## Crystals of three elements: band gap, density, mean nearest-neighbour distance and maximum zone-centre phonon frequency without LO shift

This table gives calculated values of the band gap, density, mean nearest-neighbour distance and maximum zone-centre phonon frequency without LO shift for 12 crystals of three elements. The calculations were carried out with SCAN in GPAW.

| crystal | structure | band gap (eV) | density (g/cm³) | mean nearest-neighbour distance (Å) | max. phonon at Γ, no LO shift (cm⁻¹) |
|---|---|---|---|---|---|
| ZnBeS2 | P-4m2 | 3.51 | 3.42 | 2.18 | 567.1 |
| CsTlBr2 | P-3m1 | 3.45 | 4.91 | 3.43 | 94.1 |
| CsTlI2 | P-3m1 | 3.13 | 4.90 | 3.62 | 69.2 |
| KNaSe | half-Heusler | 2.55 | 2.45 | 3.14 | 154.8 |
| RbNaSe | half-Heusler | 2.25 | 2.91 | 3.26 | 121.9 |
| CsNaSe | half-Heusler | 1.93 | 3.23 | 3.40 | 113.3 |
| Al2AsP | P-4m2 | 1.56 | 3.07 | 2.40 | 419.6 |
| ZrPtGe | half-Heusler | 1.48 | 10.42 | 2.65 | 221.2 |
| Ga2AsP | P-4m2 | 1.43 | 4.71 | 2.40 | 364.1 |
| Na3AuO | Pm-3m | 1.34 | 5.03 | 2.45 | 386.1 |
| GaAlAs2 | P3m1 | 1.08 | 4.48 | 2.45 | 366.4 |
| HfNiGe | half-Heusler | 0.75 | 10.65 | 2.50 | 253.0 |

The values of maximum zone-centre phonon frequency without LO shift span the interval between CsTlI2, at 69.2 cm⁻¹, and ZnBeS2, at 567.1 cm⁻¹. As a rule, though not without exceptions, the crystals whose maximum zone-centre phonon frequency without LO shift is higher are those whose mean nearest-neighbour distance is smaller. The comparison of Na3AuO with Ga2AsP runs against this pattern. Although Na3AuO has a higher maximum zone-centre phonon frequency without LO shift (386.1 cm⁻¹ versus 364.1 cm⁻¹), its mean nearest-neighbour distance of 2.45 Å is larger than that of Ga2AsP (2.40 Å).